Crystals that contain aluminium, with calculated mean nearest-neighbour distance, net spin moment per atom and density

For 9 crystals that contain aluminium, the mean nearest-neighbour distance, net spin moment per atom and density given here were computed at the PBE level using the unnamed code. The mean atomic mass is not a calculated result but follows directly from the chemical formula.

| crystal | structure | mean nearest-neighbour distance (Å) | net moment per atom (μB) | mean atomic mass (u) | density (g/cm³) |
|---|---|---|---|---|---|
| KEuAl2Au2 | Cm | 2.81 | 1.165 | 106 | 7.3 |
| Mn2AlBi | Pmn2_1 | 2.64 | 1.434 | 86 | 8.1 |
| Mn6AlAuC2 | P4/mmm | 2.09 | 1.125 | 58 | 8.3 |
| Al2CuHgO4 | P-6m2 | 1.96 | 0.037 | 48 | 6.9 |
| Al2Co6C | P4/mmm | 2.14 | 0.455 | 47 | 7.2 |
| Al2RuBiO6 | R3 | 1.95 | 0.100 | 46 | 7.1 |
| MnAl | P4/mmm | 2.62 | 1.173 | 41 | 5.1 |
| AlCoAgO3 | Imm2 | 1.97 | 0.503 | 40 | 5.9 |
| AlNi2O4 | I4_1/amd | 1.86 | 0.000 | 30 | 5.1 |

- The mean nearest-neighbour distance is largest for KEuAl2Au2 and smallest for AlNi2O4, with values of 2.81 Å and 1.86 Å respectively.
- The mean nearest-neighbour distances and net spin moments per atom broadly follow each other: where the mean nearest-neighbour distance is larger, the net spin moment per atom is mostly larger too.
- A case that does not fit is the comparison of KEuAl2Au2 (mean nearest-neighbour distance 2.81 Å, net spin moment per atom 1.165 μB) with Mn2AlBi (mean nearest-neighbour distance 2.64 Å, net spin moment per atom 1.434 μB), where the larger mean nearest-neighbour distance is accompanied by a smaller net spin moment per atom.

The densities obtained with PBE are usually slightly too low, since the calculated volumes are usually slightly larger than measured. These results do not indicate whether every crystal listed can be made. Some of them exist only on paper.